**Calculated maximum atomic spin moment and density of crystals of space group Im-3m**

For 13 crystals of space group Im-3m, we calculated the maximum atomic spin moment and density with PBEsol, using VASP 6.6.1. The results are collected in the table below. The column with the mean atomic mass needs no calculation, since the formula fixes it.

| crystal | max. spin moment of an atom (μB) | density (g/cm³) | mean atomic mass (u) |
|---|---|---|---|
| Ti4Fe3Co | 0.562 | 6.98 | 52 |
| Al4Co3Ni | 0.241 | 6.26 | 43 |
| Li3GdAg4 | 6.841 | 6.83 | 76 |
| Ta3NbFe12 | 1.030 | 11.38 | 82 |
| Ni7Ru | 0.707 | 9.75 | 64 |
| Mn12Al3Ga | 1.494 | 7.26 | 51 |
| Zn3Ni12Ge | 0.355 | 9.23 | 61 |
| Fe7Ru | 2.320 | 8.95 | 61 |
| Nb4Co7Ge6 | 0.580 | 9.08 | 72 |
| Ti4Al3Ru | 0.255 | 5.08 | 47 |
| Ti4FeCo3 | 0.682 | 7.00 | 53 |
| LiGd3Ag4 | 6.895 | 8.49 | 114 |
| MnAl4 | 0.893 | 3.12 | 33 |

As a rule, the density tends to be higher where the mean atomic mass is higher. Compare LiGd3Ag4 and Ni7Ru: LiGd3Ag4 has a higher mean atomic mass, 114 u against 64 u, and still its density of 8.49 g/cm³ is lower than the 9.75 g/cm³ of Ni7Ru.

LiGd3Ag4 ends up less dense than Ni7Ru despite its heavier atoms. Each atom of LiGd3Ag4 occupies 22.256 Å³, against 10.902 Å³ for Ni7Ru, and because density is mean atomic mass over volume per atom, that difference in volume decides the comparison. Splitting the table helps here: 4 crystals contain aluminium, with a mean density of 5.43 g/cm³, while the other crystals average 8.63 g/cm³.